# Results for crystals that contain copper: minimum direct gaps

The following 10 crystals that contain copper are shown with minimum direct gaps. The calculations used HSE06 and were run in VASP 6.6.1. The structures were not relaxed with the method used here. They were relaxed with LDA first. The mean atomic mass comes from the chemical formula, not from the calculations.

```
crystal,structure,mean atomic mass (u),minimum direct gap (eV)
RbCuPb2Cl6,P4/mmm,77.61,2.652
GaCuSe2,I-42d,72.80,1.455
Cu2Se,Pn-3m,68.69,2.893
Na2Cu2TeSe,P4mm,63.27,1.399
InCuO2,P6_3/mmc,52.59,2.888
Cu2O,Pn-3m,47.70,2.221
ScInCu2O4,P-3m1,43.86,3.251
GaCuO2,P6_3/mmc,41.32,3.925
CuScO2,P6_3/mmc,35.12,3.826
AlCuO2,P6_3/mmc,30.63,4.013
```

A larger minimum direct gap goes with a lower mean atomic mass in most cases here. This does not hold for RbCuPb2Cl6 and Na2Cu2TeSe. RbCuPb2Cl6 has the larger minimum direct gap of the two, 2.652 eV against 1.399 eV. Its mean atomic mass of 77.61 u is higher than the 63.27 u of Na2Cu2TeSe. AlCuO2 has the largest minimum direct gap in the table, 4.013 eV. Na2Cu2TeSe has the smallest minimum direct gap, 1.399 eV. Of these crystals, 3 contain selenium. Their mean minimum direct gap is 1.916 eV, against 3.254 eV for the others.